# Results for films with (11-20) faces: ionisation energy, minimum direct gap and electron affinity

Below are 7 films with (11-20) faces with their ionisation energy, minimum direct gap and electron affinity. The values come from calculations with PBEsol, run in VASP. The crystal structures used here were relaxed beforehand with PBE.

```
crystal,crystal structure,film,ionisation energy (eV),minimum direct gap (eV),electron affinity (eV)
LuF3(11-20),P-3m1,5.8 Å,8.29,6.5,1.80
ZnHg4Se5(11-20),R3m,8.7 Å,5.49,0.7,4.78
CdHgSeS(11-20),P3m1,6.5 Å,5.84,1.4,4.40
SiGe(11-20),R-3m,"9.9 Å, H-capped",4.53,0.9,3.66
YAlN2(11-20),R3m,3.4 Å,3.33,1.5,1.99
Al2Ga3P5(11-20),R3m,5.8 Å,5.57,0.6,5.08
LiScS2(11-20),R-3m,7.4 Å,5.52,2.0,3.57
```

Of these crystals, Al2Ga3P5(11-20) has the largest electron affinity, at 5.08 eV. LuF3(11-20) has the smallest electron affinity, at 1.80 eV. Crystals with a larger minimum direct gap mostly have a smaller electron affinity. Not every pair fits. For CdHgSeS(11-20) the minimum direct gap is 1.4 eV, for SiGe(11-20) it is 0.9 eV, so CdHgSeS(11-20) has the larger minimum direct gap. Its electron affinity, 4.40 eV, is still larger than that of SiGe(11-20), 3.66 eV.